We calculated densities of states near the Fermi level for 13 crystals of space group P3m1 with LDA in GPAW, and the results are collected in the table below. The geometries were taken as relaxed with rev-vdW-DF2, a different method from the one used for these results. Unlike the other columns, mean atomic mass follows from the chemical formula alone.

```
crystal     mean atomic mass (u)  DOS within 0.2 eV of the Fermi level (states/eV per atom)
AlGaB2N4                   21.79                                                       0.17
SiGe2C3                    34.90                                                       0.20
GaBAsN                     42.37                                                       0.22
Si2GeSnC2                  45.26                                                       0.32
Si3SnPbC3                  55.77                                                       0.24
ZrWSnS6                    65.13                                                       0.21
Sn2SeS3                    68.76                                                       0.40
SiSbI                      92.25                                                       0.46
TaMoSnSe6                  96.60                                                       0.40
GeSnPbC                   102.64                                                       0.30
WSnSe4                    103.07                                                       0.29
TaGe2SbTe5                120.66                                                       0.60
TaPtTe2Se2                131.53                                                       0.50
```

TaGe2SbTe5 comes out on top for density of states near the Fermi level with 0.60 states/eV per atom, while AlGaB2N4 sits at the bottom with 0.17 states/eV per atom. Sorting by mean atomic mass mostly sorts by density of states near the Fermi level as well: crystals with a higher mean atomic mass generally show a higher density of states near the Fermi level. WSnSe4 goes against this: its mean atomic mass is higher than that of Sn2SeS3 (103.07 u against 68.76 u), yet its density of states near the Fermi level is lower (0.29 states/eV per atom against 0.40 states/eV per atom). Averaged over the 3 crystals that contain tantalum, the density of states near the Fermi level is 0.50 states/eV per atom. The others average 0.28 states/eV per atom.